Band gap and Debye temperature of crystals of space group P-42m

Below are 6 crystals of space group P-42m. For each, band gap and Debye temperature were calculated with PBE, using GPAW.

```
crystal    band gap (eV)  elastic Debye temperature (K)
Zn2CdHgS4           0.91                         249.34
SiGe5C2             0.00                         466.62
Si2Ge5C             0.00                         426.36
ZnCdHg2S4           0.40                         208.00
Al4SbAsP2           0.62                         403.42
Si6GeSn             0.16                         462.27
```

Sorted by Debye temperature, the crystals show a mostly falling band gap. A crystal with a higher Debye temperature usually has a smaller band gap. Compare Zn2CdHgS4 and ZnCdHg2S4. For Zn2CdHgS4, the Debye temperature is 249.34 K, for ZnCdHg2S4 it is 208.00 K. So the Debye temperature of Zn2CdHgS4 is higher. But the band gap of Zn2CdHgS4, 0.91 eV, is larger than that of ZnCdHg2S4, 0.40 eV. For the 3 crystals that contain germanium, the band gap averages 0.05 eV. For the remaining crystals it averages 0.64 eV.

The band gaps here come from PBE. Such band gaps are usually smaller than measured ones. Some of these crystals exist only on paper. Calculations of this kind cannot tell which ones can be made.